**A table of minimum direct gap, lattice parameter b and volume per atom for crystals of space group Cmmm that contain oxygen**

For this exercise we took 9 crystals of space group Cmmm that contain oxygen and calculated their minimum direct gap, lattice parameter b and volume per atom with revPBE, using GPAW. The results are in the table.

```
crystal  minimum direct gap (eV)  b (Å)  volume per atom (Å³)
SiGeO4                       2.5   6.25                   9.1
Hf3SiO8                      2.7   6.72                  11.8
TiSnO4                       1.6   6.76                  11.8
ZrSiO4                       1.5   6.65                  10.7
GeSnO4                       0.6   6.68                  11.3
SiSn3O8                      1.0   6.66                  11.5
GeSn3O8                      0.6   6.76                  12.0
TiSiO4                       1.1   6.41                   9.6
HfSiO4                       1.8   6.63                  10.6
```

When we sorted the crystals by volume per atom, the lattice parameter b mostly rose along with it: where the volume per atom was larger, the lattice parameter b was usually larger too. The trend did not hold for every pair. SiSn3O8 had the larger volume per atom (11.5 Å³ against 11.3 Å³), yet its lattice parameter b (6.66 Å) was smaller than that of GeSnO4 (6.68 Å). For the series TiSiO4 6.41 Å, ZrSiO4 6.65 Å, HfSiO4 6.63 Å, we replaced one element by the next one down its group. The lattice parameter b changed direction along the way.

revPBE usually gives volumes slightly larger than measured ones, so the densities came out slightly too low.